## Results for crystals that contain vanadium: band gap and net spin moment per atom

The band gap and net spin moment per atom shown here for 14 crystals that contain vanadium come from PBEsol+U calculations run in VASP 6.6.1. These calculations start from structures that were relaxed with PBE beforehand.

| crystal | band gap (eV) | net moment per atom (μB) |
|---|---|---|
| GdV2BiO8 (I-4m2) | 2.81 | 0.583 |
| VO (R-3m) | 2.50 | 0.000 |
| ZrHfTiVO8 (Cmm2) | 1.63 | 0.083 |
| TiVO4 (Cm) | 1.15 | 0.167 |
| HfV3O8 (P2/m) | 1.10 | 0.250 |
| TiVMn2O6 (R3) | 0.98 | 0.100 |
| HfVO4 (I4_1md) | 0.81 | 0.167 |
| VCrO4 (P-42_1m) | 0.48 | 0.500 |
| HfTiV2O8 (Cmm2) | 0.32 | 0.167 |
| TiVO4 (I-4m2) | 0.00 | 0.167 |
| VO2 (P4_2/mnm) | 0.00 | 0.333 |
| TaVO4 (Cmmm) | 0.00 | 0.000 |
| VNCl (Cmmm) | 0.00 | 0.333 |
| VWO4 (Cmmm) | 0.00 | 0.000 |

There is no clear connection between the net spin moment per atom and the band gap for these crystals.